In the table, 11 crystals of three elements are listed together with their band gaps, obtained from PBEsol calculations performed in ABINIT 10.8.3. All structures were relaxed beforehand with LDA, and these geometries were kept for the present calculations. Unlike the other columns, the mean atomic mass is obtained directly from the composition.

| crystal | mean atomic mass (u) | band gap (eV) |
|---|---|---|
| Al2CS (R3m) | 25 | 0.70 |
| ScInO3 (R3c) | 42 | 3.00 |
| MgZn2S3 (P3m1) | 42 | 2.39 |
| Ga2CS (R3m) | 46 | 0.76 |
| ScTaO4 (P-4m2) | 48 | 2.62 |
| Zn8SeS7 (P3m1) | 52 | 1.71 |
| Ga5AsP4 (R3m) | 55 | 1.21 |
| In4SbP3 (P-43m) | 84 | 0.00 |
| Cd4Te3S (Pmm2) | 108 | 0.51 |
| ScHgPd2 (Heusler) | 115 | 0.00 |
| SrPtAs (P6_3/mmc) | 119 | 0.00 |

The mean atomic masses roughly run against the band gaps, with the lower mean atomic masses found mostly among the crystals of larger band gap. Compare ScTaO4 and Al2CS: the band gap is larger for ScTaO4 (2.62 eV against 0.70 eV), whereas the mean atomic mass of ScTaO4 is higher (48 u against 25 u). This does not follow the tendency. The mean band gap is 1.87 eV among the 3 crystals that contain scandium and 0.91 eV among those that do not.